What follows is a table of 17 crystals of space group P4/mmm. For each, the Fermi velocity and elastic constant C12 come from calculations with r2SCAN, carried out in the unnamed code.

```
crystal  mean Fermi velocity (×10⁵ m/s)  C12 (GPa)
Al3Ag                            11.776      57.14
AgPt                              6.516      95.98
NbIr                              6.445     155.59
Al2PtRh                           6.180     238.76
HfTiPC                            6.091     122.41
Nb2SiC                            6.080     173.37
HfTiAsC                           5.676     119.36
Nb3W                              5.644     165.64
MgHgS2                            5.129      47.19
NbAl2Ir                           5.096     160.80
ZrHfSiC                           4.994     124.07
ZrTaGe2                           4.896     145.47
TiInN2                            4.282     122.63
TiNb3                             4.005     129.57
Cu2RuMo                           3.612     211.49
Nb2CuRu                           3.229     172.42
Ti2AlRu                           2.401     118.05
```

Of all the crystals in the table, Al2PtRh has the highest elastic constant C12, at 238.76 GPa, and MgHgS2 has the lowest, at 47.19 GPa. The elastic constant C12 does not appear to follow the Fermi velocity in any clear way for this set of crystals. The crystals Al2PtRh and HfTiPC have nearly the same Fermi velocity, 6.180 ×10⁵ m/s and 6.091 ×10⁵ m/s, yet their elastic constant C12 differs clearly: 238.76 GPa against 122.41 GPa.